For 13 crystals of space group R3m we computed the estimated Vickers hardness and elastic constant C11 at the PET-MAD-S 1.6 level in UPET 0.3.1. The results are given in the following table. The mean atomic mass needs no calculation of this kind, since the formula fixes it.

```
crystal	estimated Vickers hardness (GPa)	mean atomic mass (u)	C11 (GPa)
GaIn6As5P2	4.10	85.37	100.4
Al4Ga4Sb7As	4.33	82.13	96.1
AlIn4P5	4.91	64.11	117.6
Al3Ga2As5	6.03	59.50	127.9
Al5In2As5P2	5.52	57.22	121.0
Ga3In2N5	11.72	50.88	285.0
Al2GaIn2P5	5.89	50.82	131.0
Si9Ge5	7.59	43.99	156.1
Si12Ge3Sn	7.34	42.10	150.1
Si6SnC	8.49	37.40	176.9
Si9Sn	7.32	37.15	149.5
Al7AsP6	6.98	32.12	148.8
AlB4N5	36.36	14.03	673.8
```

On the whole, the elastic constant C11 goes up with the estimated Vickers hardness: where the estimated Vickers hardness is higher, the elastic constant C11 is mostly higher too. One exception is Al4Ga4Sb7As compared with GaIn6As5P2: Al4Ga4Sb7As has the higher estimated Vickers hardness of the two (4.33 GPa against 4.10 GPa), yet its elastic constant C11 is lower (96.1 GPa against 100.4 GPa).